## Table of mean nearest-neighbour distance and transverse speed of sound for crystals that contain silicon

Calculations with PBEsol in GPAW 26.7.0 give the mean nearest-neighbour distance and transverse speed of sound of the 14 crystals that contain silicon listed below. The mean atomic mass is not a calculated result. It follows directly from the formula.

| crystal | structure | mean nearest-neighbour distance (Å) | mean atomic mass (u) | transverse speed of sound (km/s) |
|---|---|---|---|---|
| CaSiO3 | cubic perovskite | 1.9411 | 23.23 | 6.20 |
| Ti3SiC2 | P6_3/mmc | 2.1925 | 32.62 | 5.72 |
| SiGeO4 | Cmmm | 1.8155 | 27.45 | 5.64 |
| SrSiO3 | cubic perovskite | 1.9841 | 32.74 | 5.37 |
| MoSiGe | C2/m | 2.6036 | 65.55 | 4.63 |
| Mo2SiGe3 | Amm2 | 2.6392 | 72.98 | 4.33 |
| NbCoSi | half-Heusler | 2.4145 | 59.97 | 4.09 |
| SiGe | Pmm2 | 2.3958 | 50.36 | 3.77 |
| Zn2Si2AsP3 | C2 | 2.2922 | 44.35 | 3.71 |
| Ta3Si2Ge4 | C222 | 2.6031 | 98.84 | 3.46 |
| TiPdSi | half-Heusler | 2.5182 | 60.79 | 3.19 |
| MgSiAs2 | I-42d | 2.4262 | 50.56 | 2.74 |
| HfSiTe | P4/nmm | 2.7466 | 111.39 | 2.28 |
| Ag2SiTe3 | Cmc2_1 | 2.5816 | 104.44 | 1.64 |

The transverse speed of sound ranges from 1.64 km/s for Ag2SiTe3 to 6.20 km/s for CaSiO3. There is a tendency for the transverse speed of sound to be lower in crystals whose mean atomic mass is higher. MoSiGe and Zn2Si2AsP3 go against the tendency. With 65.55 u against 44.35 u, the mean atomic mass of MoSiGe is higher, while its transverse speed of sound, 4.63 km/s, is higher than that of Zn2Si2AsP3, 3.71 km/s. For the transverse speed of sound, the mean is 5.74 km/s over the 3 crystals that contain oxygen and 3.60 km/s over all others.